### Table: Fermi velocity and net spin moment per atom for crystals of two elements

For 10 crystals of two elements, the Fermi velocity and net spin moment per atom were computed with PBE in FLEUR MaX-R8.1. The table shows them. These values rest on structures relaxed with LDA.

```
crystal,mean Fermi velocity (×10⁵ m/s),net moment per atom (μB)
VO2 (fluorite),1.5,0.33
NiPt (R-3m),3.4,0.47
MnZn3 (Cu3Au type),4.4,0.49
Ce3Sn (Cu3Au type),1.6,0.52
CoO (rock salt),1.5,1.18
FePd (CsCl type),3.0,1.67
FePt (CsCl type),3.4,1.68
FeNi (CsCl type),2.7,1.69
EuGe2 (P6/mmm),3.5,2.29
BaGd (CsCl type),1.9,3.83
```

The net spin moment per atom ranges from 0.33 μB for VO2 to 3.83 μB for BaGd. Across these crystals, the net spin moment per atom says little about the Fermi velocity.